### Results for ruthenium-doped crystals: change in volume per atom, distance to the site's neighbours and maximum atomic spin moment

For 6 ruthenium-doped crystals, the change in volume per atom, distance to the site's neighbours and maximum atomic spin moment were calculated with PBE using the unnamed plane-wave code, and the results are collected in the table below.

<table>
<tr><th>crystal</th><th>crystal structure</th><th>defect</th><th>change in volume (%)</th><th>mean distance to neighbours (Å)</th><th>max. spin moment of an atom (μB)</th></tr>
<tr><td>TaCo2</td><td>P6_3/mmc</td><td>Ru-doped, cell of 36 atoms</td><td>0.765</td><td>2.45</td><td>0.531</td></tr>
<tr><td>CoSi</td><td>CsCl type</td><td>Ru-doped, cell of 32 atoms</td><td>1.355</td><td>2.48</td><td>0.756</td></tr>
<tr><td>Ti2MnFe</td><td>P4/mmm</td><td>Ru-doped, +1.5% biaxial strain in the (001) plane, cell of 32 atoms</td><td>0.457</td><td>2.63</td><td>0.836</td></tr>
<tr><td>Fe</td><td>I4/mmm</td><td>Ru-doped, cell of 32 atoms</td><td>1.168</td><td>2.53</td><td>1.792</td></tr>
<tr><td>ScFeGe</td><td>P-62m</td><td>Ru-doped, cell of 27 atoms</td><td>0.766</td><td>2.63</td><td>2.142</td></tr>
<tr><td>FePd</td><td>R-3m</td><td>Ru-doped, cell of 32 atoms</td><td>0.476</td><td>2.72</td><td>3.007</td></tr>
</table>

The largest maximum atomic spin moment in the table belongs to Ru-doped FePd, at 3.007 μB, and the smallest to Ru-doped TaCo2, at 0.531 μB. On the whole, the maximum atomic spin moment tends to rise with the distance to the site's neighbours. For Ru-doped Ti2MnFe and Ru-doped Fe the pattern is reversed: Ru-doped Ti2MnFe has the larger distance to the site's neighbours (2.63 Å vs 2.53 Å) but the smaller maximum atomic spin moment (0.836 μB vs 1.792 μB).